# Films that contain indium: calculated density of states near the Fermi level and work function

Calculated values only: density of states near the Fermi level and work function of 13 films that contain indium, obtained with CP2K at the LDA level. Geometries come from an earlier relaxation with PBE.

| crystal | crystal structure | film | DOS within 0.2 eV of the Fermi level (states/eV per atom) | work function (eV) |
|---|---|---|---|---|
| InNi4Sb(11-20) | P-6m2 | 8.6 Å | 0.810 | 4.77 |
| AlInBi2(11-20) | R-3m | 6.4 Å | 0.768 | 4.32 |
| Ti4InSbC2(11-20) | P-6m2 | 4.8 Å | 0.713 | 4.18 |
| InNi2Sb(100) | Pmn2_1 | 5.7 Å | 0.689 | 4.72 |
| In2Ni3Sb2(010) | Cm | 4.1 Å | 0.670 | 4.49 |
| InNiCu(11-20) | P3m1 | 8.7 Å | 0.594 | 4.70 |
| InP(001) | – | 14 Å, In at the surface | 0.583 | 4.95 |
| KIn4(100) | I4/mmm | 9.9 Å | 0.538 | 3.71 |
| AlIn6(100) | C2/m | 5.8 Å | 0.524 | 4.21 |
| In3NiAg(11-20) | P3m1 | 9.3 Å | 0.471 | 4.51 |
| GaInP2(11-20) | R-3m | 7.6 Å | 0.310 | 5.11 |
| ZrInCN(110) | P4/mmm | 7.0 Å | 0.290 | 4.05 |
| InN(110) | rock salt | 11.7 Å | 0.198 | 4.83 |

- At 0.810 states/eV per atom, the density of states near the Fermi level of InNi4Sb(11-20) is the highest in the set, while InN(110) sits at the bottom with 0.198 states/eV per atom.
- For these entries, density of states near the Fermi level and work function appear unrelated.
- Mean density of states near the Fermi level: 0.721 states/eV per atom for the 4 crystals that contain antimony, 0.475 states/eV per atom for all others.